Calculated values (r2SCAN, VASP) of the minimum optical phonon frequency, Fermi velocity, mean nearest-neighbour distance and net spin moment per atom are listed for 6 crystals with the Heusler structure that contain iron.

```
crystal	min. optical phonon at Γ (cm⁻¹)	mean Fermi velocity (×10⁵ m/s)	mean nearest-neighbour distance (Å)	net moment per atom (μB)
FeNi2Si	162.5	4.7	2.4293	0.865
FeRu2Si	232.8	4.1	2.5452	1.021
FeCo2Si	262.9	8.6	2.4249	1.499
FeRu2Bi	172.7	3.1	2.7392	1.187
AlFeCo2	252.7	6.3	2.4490	1.252
MnAlFe2	153.7	2.6	2.5259	1.909
```

- The highest minimum optical phonon frequency belongs to FeCo2Si, at 262.9 cm⁻¹. The lowest belongs to MnAlFe2, at 153.7 cm⁻¹.
- In most cases, the crystal with the higher Fermi velocity also has the higher minimum optical phonon frequency.
- Counterexample: FeNi2Si and FeRu2Si. Fermi velocity: 4.7 ×10⁵ m/s and 4.1 ×10⁵ m/s. Minimum optical phonon frequency: 162.5 cm⁻¹ and 232.8 cm⁻¹. So FeNi2Si has the higher Fermi velocity and yet the lower minimum optical phonon frequency.